Using PBEsol in GPAW, we obtained the formation energy, effective hole mass and effective electron mass of 7 crystals of space group Pmm2. The table shows them. Whether every crystal here can be made is not settled by these calculations. Some are hypothetical.

```json
[
  {"crystal": "HfTi2SiO8", "formation energy (eV/atom)": -3.03, "hole mass (mₑ)": 1.87, "electron mass (mₑ)": 0.780},
  {"crystal": "HfSi2Ge3Sn2O16", "formation energy (eV/atom)": -2.12, "hole mass (mₑ)": 1.48, "electron mass (mₑ)": 0.279},
  {"crystal": "TiSi2Ge4SnO16", "formation energy (eV/atom)": -2.11, "hole mass (mₑ)": 1.38, "electron mass (mₑ)": 1.095},
  {"crystal": "ScTaGe2O6", "formation energy (eV/atom)": -2.25, "hole mass (mₑ)": 0.64, "electron mass (mₑ)": 0.455},
  {"crystal": "Mg8Te7Se", "formation energy (eV/atom)": -0.86, "hole mass (mₑ)": 0.42, "electron mass (mₑ)": 0.185},
  {"crystal": "Al2SbAs", "formation energy (eV/atom)": -0.25, "hole mass (mₑ)": 0.29, "electron mass (mₑ)": 0.217},
  {"crystal": "Cd4Te2SeS", "formation energy (eV/atom)": -0.47, "hole mass (mₑ)": 0.14, "electron mass (mₑ)": 0.054}
]
```

The formation energy ranges from −3.03 eV/atom for HfTi2SiO8 to −0.25 eV/atom for Al2SbAs. The formation energy largely runs against the effective hole mass. Crystals with a larger effective hole mass mostly show a lower formation energy. An exception is HfSi2Ge3Sn2O16. Its effective hole mass of 1.48 mₑ is larger than the 0.64 mₑ of ScTaGe2O6. Its formation energy of −2.12 eV/atom is higher than the −2.25 eV/atom of ScTaGe2O6. The mean formation energy is −2.38 eV/atom among the 4 crystals that contain oxygen and −0.53 eV/atom among the remaining ones.